We consider here 13 crystals of space group Pmn2_1 that contain oxygen, whose band gaps were computed with r2SCAN in VASP and are listed in the table that follows. The mean atomic mass requires no calculation, being determined by the composition.

```
crystal   mean atomic mass (u)  band gap (eV)
AlHO2                     15.0           6.94
LiYTi2O6                  28.8           3.28
NbVO5                     32.0           2.01
Li3TaO4                   33.2           6.09
TiV2WO10                  35.3           1.58
YScO3                     36.4           2.71
V2RuWO10                  39.1           0.00
NbMoO4                    42.1           0.00
TaVO4                     49.3           0.00
HgSO4                     49.4           1.95
VWO4                      49.8           0.00
HfWO5                     63.2           1.25
CdSnO2                    65.8           0.47
```

The band gap and the mean atomic mass broadly move in opposite directions: where the one is larger, the other is usually lower. Compare HfWO5 with V2RuWO10: the band gap is larger for HfWO5 (1.25 eV, against 0.00 eV), whereas the mean atomic mass is higher (63.2 u, against 39.1 u). Likewise, CdSnO2 has a larger band gap than NbMoO4 (0.47 eV and 0.00 eV respectively), but the mean atomic mass of CdSnO2, at 65.8 u, is higher than that of NbMoO4, at 42.1 u. Not all of these crystals need be obtainable in practice, and calculations of this sort cannot settle the matter. Some exist only on paper.